We report here the density of states near the Fermi level, density and lattice parameter a of 7 crystals of space group P4/nmm that contain nitrogen, as calculated at the r2SCAN level in the unnamed plane-wave code.

| crystal | DOS within 0.2 eV of the Fermi level (states/eV per atom) | density (g/cm³) | a (Å) |
|---|---|---|---|
| TaAlN | 0.4 | 9.367 | 2.926 |
| ZrHfN2 | 0.3 | 10.450 | 3.223 |
| TaRuN | 0.6 | 13.721 | 3.006 |
| ZrVN | 0.4 | 6.780 | 3.231 |
| CaGaN | 0.1 | 4.321 | 3.561 |
| AlNiBN | 0.2 | 4.959 | 3.379 |
| ScHfN2 | 0.2 | 9.115 | 3.187 |

The density and the density of states near the Fermi level broadly increase together across the table. This tendency is not without exceptions. ZrHfN2 has a higher density than ZrVN (10.450 g/cm³ against 6.780 g/cm³), yet its density of states near the Fermi level is lower (0.3 states/eV per atom against 0.4 states/eV per atom). Of the crystals considered, TaRuN has the highest density of states near the Fermi level, at 0.6 states/eV per atom, whereas CaGaN, at 0.1 states/eV per atom, has the lowest.